Each row gives the volume per atom and density of one of 9 crystals that contain sodium, as calculated with SevenNet-l3i5 in SevenNet.

| crystal | structure | volume per atom (Å³) | density (g/cm³) |
|---|---|---|---|
| NaFe4Sb12 | Im-3 | 22.9 | 7.3 |
| NaHS | Pbcm | 17.2 | 1.8 |
| NaCuO | P4/mmm | 14.5 | 3.9 |
| BaNa2CdSb2 | Pmc2_1 | 32.0 | 4.7 |
| NaBiO2 | C2/c | 16.0 | 6.9 |
| NaBrF6 | R-3 | 14.1 | 3.2 |
| Na2O | Pn-3m | 21.7 | 1.6 |
| Na6ZnAlSn | C2/m | 28.4 | 2.3 |
| Na4MgCdCl8 | P2/m | 23.8 | 2.6 |

Here density and volume per atom vary without a clear connection. Density is the mean atomic mass divided by the volume per atom. With mass in u and volume in Å³, multiplying by 1.6605 gives g/cm³. The highest density in the table belongs to NaFe4Sb12 (7.3 g/cm³), the lowest to Na2O (1.6 g/cm³).